Table of density and lattice parameter a for crystals of space group Pmn2_1 that contain antimony

Calculations with SevenNet-l3i5 in SevenNet provided the density and lattice parameter a of the 8 crystals of space group Pmn2_1 that contain antimony in the table. Mean atomic masses were computed from the formula of each crystal and are not results of the calculations.

```json
[
  {"crystal": "InAlSb2", "mean atomic mass (u)": 96.3, "density (g/cm³)": 4.8, "a (Å)": 4.5251},
  {"crystal": "GaAlSb2", "mean atomic mass (u)": 85.1, "density (g/cm³)": 4.7, "a (Å)": 4.3897},
  {"crystal": "LaAlNiSb", "mean atomic mass (u)": 86.6, "density (g/cm³)": 6.4, "a (Å)": 4.2250},
  {"crystal": "AlGa2SbAs2", "mean atomic mass (u)": 73.0, "density (g/cm³)": 4.7, "a (Å)": 4.1671},
  {"crystal": "Ga2SbP", "mean atomic mass (u)": 73.0, "density (g/cm³)": 4.9, "a (Å)": 4.1004},
  {"crystal": "CoSbS", "mean atomic mass (u)": 70.9, "density (g/cm³)": 6.8, "a (Å)": 3.6260},
  {"crystal": "TaSbO4", "mean atomic mass (u)": 61.1, "density (g/cm³)": 7.0, "a (Å)": 3.1914},
  {"crystal": "FeSbAs", "mean atomic mass (u)": 84.2, "density (g/cm³)": 7.9, "a (Å)": 3.0249}
]
```

For most pairs of crystals in the table, the one with the larger lattice parameter a has the lower density. Compared with AlGa2SbAs2, InAlSb2 has a larger lattice parameter a (4.5251 Å against 4.1671 Å) and nevertheless a higher density (4.8 g/cm³ against 4.7 g/cm³). Among the listed crystals, the lattice parameter a is largest for InAlSb2 (4.5251 Å) and smallest for FeSbAs (3.0249 Å).